## Computed minimum direct gap, effective hole mass and effective electron mass for crystals that contain gallium

Listed here are 9 crystals that contain gallium together with their minimum direct gap, effective hole mass and effective electron mass, which were computed with LDA using GPAW 26.7.0. The calculations start from structures that had already been relaxed with r2SCAN. The mean atomic mass listed in the table is not a result of the calculations but follows directly from the chemical formula.

```
crystal,structure,minimum direct gap (eV),mean atomic mass (u),hole mass (mₑ),electron mass (mₑ)
YGaO3,Pnma,3.894,41.33,1.1,0.47
YGaO3,R3c,3.865,41.33,2.1,0.46
Sc2GaInO6,R3,3.207,37.04,2.0,0.43
Al2GaInN4,Pm,1.731,36.82,0.6,0.21
GaBiO3,I4/mcm,1.472,65.34,1.5,0.23
GaBP2,R3m,1.251,35.62,0.3,0.31
Ga2HgSe4,I-4,0.855,93.70,0.2,0.10
Ga5As3P2,Imm2,0.809,63.53,0.1,0.05
GaIn3P4,Amm2,0.384,67.26,0.1,0.04
```

The minimum direct gap and the effective hole mass tend to rise together: where the minimum direct gap is larger, the effective hole mass is mostly larger too. This is not without exceptions. YGaO3 (Pnma), whose minimum direct gap of 3.894 eV is larger than that of Sc2GaInO6 (3.207 eV), has an effective hole mass of 1.1 mₑ, which is smaller than the 2.0 mₑ of Sc2GaInO6.